# Volume per atom, c-axis lattice thermal conductivity at 300 K and lattice parameter c, crystals of space group P-3m1

The table below holds volume per atom, c-axis lattice thermal conductivity at 300 K and lattice parameter c for 10 crystals of space group P-3m1. All values were calculated with PET-OMat-S+D3(BJ) using UPET.

| crystal | volume per atom (Å³) | c-axis lattice thermal conductivity at 300 K (W/(m K)) | c (Å) |
|---|---|---|---|
| CaMg2N2 | 12.92 | 13.86 | 6.024 |
| Y2SO2 | 16.19 | 11.39 | 6.559 |
| La2SO2 | 19.41 | 8.61 | 6.900 |
| CaMg2As2 | 22.63 | 6.42 | 7.001 |
| Al2GaN3 | 8.64 | 17.05 | 7.112 |
| BaCd2P2 | 25.12 | 4.28 | 7.505 |
| BaMg2P2 | 24.45 | 5.51 | 7.520 |
| Sc2GaN3 | 10.67 | 8.89 | 7.523 |
| CaMg2Bi2 | 29.30 | 4.23 | 7.571 |
| SrMg2Sb2 | 29.38 | 6.68 | 7.709 |

Crystals with a larger volume per atom mostly have a lower c-axis lattice thermal conductivity at 300 K. SrMg2Sb2 and BaCd2P2 go against the trend. Volume per atom: 29.38 Å³ and 25.12 Å³. C-axis lattice thermal conductivity at 300 K: 6.68 W/(m K) and 4.28 W/(m K), so the c-axis lattice thermal conductivity at 300 K of SrMg2Sb2 is higher. Of all entries, Al2GaN3 has the highest c-axis lattice thermal conductivity at 300 K and CaMg2Bi2 the lowest (17.05 W/(m K) and 4.23 W/(m K)). Crystals that contain nitrogen: 3, mean c-axis lattice thermal conductivity at 300 K 13.27 W/(m K). All others: mean 6.73 W/(m K).